### Computed density, lattice parameter a and bulk modulus for crystals of space group Pmmm that contain ruthenium

We calculated the density, lattice parameter a and bulk modulus of 7 crystals of space group Pmmm that contain ruthenium. The calculations used PBEsol and were run in the unnamed code.

\begin{tabular}{lrrr}
\hline
crystal & density (g/cm³) & a (Å) & bulk modulus (GPa) \\
\hline
Al4NiPtIrRu & 10.4 & 3.02 & 212 \\
IrRuWMo & 16.4 & 3.85 & 335 \\
Al5Ru & 4.4 & 2.99 & 124 \\
Co2NiRuSi8 & 5.3 & 3.78 & 187 \\
CoNiRu2 & 11.2 & 2.57 & 290 \\
Al4NiIr2Ru & 10.5 & 2.96 & 221 \\
Al4NiPt2Ru & 10.2 & 3.11 & 201 \\
\hline
\end{tabular}

The density ranges from 4.4 g/cm³ for Al5Ru to 16.4 g/cm³ for IrRuWMo. Each step up in density is also a step up in bulk modulus. The two orders match fully. The 3 crystals that contain iridium have a mean density of 12.4 g/cm³. The others have a mean of 7.8 g/cm³.